We calculated the maximum shift of a host atom and defect formation energy of 9 hydrogen interstitials with PET-OMAD-S, using UPET, and collect the values below.

| crystal | crystal structure | defect | max. shift of a host atom (Å) | defect formation energy (eV) |
|---|---|---|---|---|
| Zn2Cd4SeS5 | Cm | H interstitial, cell of 25 atoms | 0.7 | 1.337 |
| SnO2 | P4_2/mnm | H interstitial, cell of 25 atoms | 0.3 | 0.419 |
| CaSi2 | R-3m | H interstitial, cell of 25 atoms | 0.2 | 0.212 |
| Ti3Au | Pm-3n | H interstitial, cell of 33 atoms | 0.1 | -0.507 |
| Hg2TeSe | P-4m2 | H interstitial, cell of 33 atoms | 0.9 | 0.286 |
| Al5Ni3 | P4/mmm | H interstitial, cell of 33 atoms | 0.3 | 0.526 |
| Al5GaAs6 | Pmm2 | H interstitial, cell of 25 atoms | 0.5 | 1.250 |
| Re | hcp | H interstitial, cell of 49 atoms | 0.0 | 0.071 |
| Al2GaP3 | Imm2 | H interstitial, cell of 31 atoms | 0.6 | 0.902 |

The table shows a tendency for the maximum shift of a host atom to rise along with the defect formation energy. The H interstitial in Al5GaAs6 and the H interstitial in Hg2TeSe go against this tendency. The H interstitial in Al5GaAs6 has the higher defect formation energy (1.250 eV against 0.286 eV), yet its maximum shift of a host atom, 0.5 Å, is smaller than that of the H interstitial in Hg2TeSe, 0.9 Å. All defects are treated as neutral. Their energies refer to exchange of atoms with the pure elements.